Calculated ionisation energy, electron affinity and minimum direct gap for films with (110) faces

Calculations with HSE06 in VASP 6.6.1 supplied the ionisation energy, electron affinity and minimum direct gap for the 11 films with (110) faces listed here. The atomic positions and cell shapes come from a prior relaxation at the PBEsol level.

```
crystal       crystal structure                    film  ionisation energy (eV)  electron affinity (eV)  minimum direct gap (eV)
ZrNF(110)          half-Heusler                   5.5 Å                     5.5                     1.8                     3.80
YScN2(110)               P4/mmm                   7.0 Å                     3.7                     2.6                     1.10
SiC(110)            zinc blende         7.7 Å, H-capped                     5.8                     2.7                     3.16
PbSnS2(110)              P4/mmm                  11.8 Å                     4.5                     2.9                     1.54
ZnS(110)            zinc blende                  11.4 Å                     6.8                     3.1                     3.64
In2IBr(110)                Amm2                   9.8 Å                     5.1                     3.2                     1.97
ZnSe(110)           zinc blende                  12.0 Å                     6.3                     3.4                     2.89
GeSn(110)           zinc blende        10.8 Å, H-capped                     4.8                     3.6                     1.29
BN(110)                       –   8 Å, B at the surface                     7.5                     3.6                     4.56
GaCuTe2(110)                  –  8 Å, Te at the surface                     5.3                     3.7                     1.91
GaSb(110)                     –  9 Å, Sb at the surface                     4.9                     3.7                     1.72
```

The spread in ionisation energy is bounded by YScN2(110), at 3.7 eV, and BN(110), at 7.5 eV. Broadly speaking, ionisation energy and minimum direct gap increase together in this table. The trend fails for ZnSe(110) against ZrNF(110): ZnSe(110) leads in ionisation energy (6.3 eV against 5.5 eV), but its minimum direct gap is smaller (2.89 eV against 3.80 eV).